**Crystals of space group P-3m1: calculated elastic constant C12 and basal-plane product of resistivity and mean free path**

Collected here are the elastic constant C12 and basal-plane product of resistivity and mean free path of 12 crystals of space group P-3m1. None of the values is taken from experiment, since each was obtained in a PBEsol calculation with the unnamed plane-wave code.

| crystal | C12 (GPa) | basal-plane product of resistivity and mean free path (×10⁻¹⁶ Ω m²) |
|---|---|---|
| CuIr | 189 | 6.241 |
| TaNb2C3 | 166 | 7.782 |
| Ta2MoC3 | 186 | 8.038 |
| In2Au2Sn | 61 | 9.135 |
| Al3Ni2Ru | 138 | 10.857 |
| Ti3C2N | 143 | 10.929 |
| HfNb2C3 | 138 | 11.202 |
| HfNbC2 | 135 | 11.428 |
| SrMg2Si2 | 43 | 11.655 |
| Y3Mg2Al | 30 | 16.648 |
| HfTi2C3 | 132 | 25.659 |
| Y3Mg2Sn | 34 | 31.590 |

On the whole, the basal-plane product of resistivity and mean free path is smaller where the elastic constant C12 is higher, even if not every pair of crystals follows this pattern. Not all crystals follow the trend, as HfNb2C3 and In2Au2Sn show. The elastic constant C12 is higher for HfNb2C3 (138 GPa versus 61 GPa), but the basal-plane product of resistivity and mean free path of HfNb2C3, 11.202 ×10⁻¹⁶ Ω m², is larger than that of In2Au2Sn, 9.135 ×10⁻¹⁶ Ω m². A second departure from this tendency appears for HfTi2C3 and SrMg2Si2: although HfTi2C3 has the higher elastic constant C12 (132 GPa against 43 GPa), its basal-plane product of resistivity and mean free path of 25.659 ×10⁻¹⁶ Ω m² is larger than the 11.655 ×10⁻¹⁶ Ω m² found for SrMg2Si2. The 3 crystals that contain magnesium have a mean elastic constant C12 of 36 GPa, while the remaining crystals average 143 GPa.